The table lists electron affinity and minimum direct gap for 12 films that contain nitrogen. All values are calculated with r2SCAN in the unnamed plane-wave code. Before these calculations, all structures were relaxed with PBE.

```
crystal         crystal structure    film  electron affinity (eV)  minimum direct gap (eV)
TaAlN2O(010)                   Cc  12.2 Å                    3.50                      1.8
GaInN2(11-20)                 R3m   5.1 Å                    4.52                      0.9
Al5InN6(10-10)               P31m   4.8 Å                    3.70                      2.1
AlIn2As2N(100)               Imm2   5.8 Å                    4.59                      0.3
ScAlGaN3(010)                C2/c  13.9 Å                    2.63                      2.0
ZnSnN2(100)                Pca2_1   5.9 Å                    4.65                      0.7
Ga2AsN(11-20)                 R3m   5.4 Å                    4.59                      0.9
GaInAsN(11-20)                R3m   7.4 Å                    4.51                      0.5
GaIn3N4(010)                   Cm   5.2 Å                    4.75                      0.7
In5AsN4(100)                 Imm2   7.3 Å                    4.55                      0.8
In4P3N(11-20)                 R3m  10.2 Å                    4.62                      0.8
Sc3Al2N5(010)                Immm   4.4 Å                    2.27                      1.7
```

GaIn3N4(010) tops the table in electron affinity with 4.75 eV, and Sc3Al2N5(010) comes last with 2.27 eV. Electron affinity tends to fall as minimum direct gap rises in this table. An exception is Ga2AsN(11-20): its minimum direct gap is larger than that of GaInAsN(11-20) (0.9 eV against 0.5 eV), yet its electron affinity is larger (4.59 eV against 4.51 eV). The same holds for Al5InN6(10-10) against Sc3Al2N5(010), where the minimum direct gap is larger for Al5InN6(10-10) (2.1 eV against 1.7 eV) while the electron affinity is larger (3.70 eV against 2.27 eV). Crystals that contain aluminium (5 of them) average 3.34 eV in electron affinity, against 4.60 eV for the others.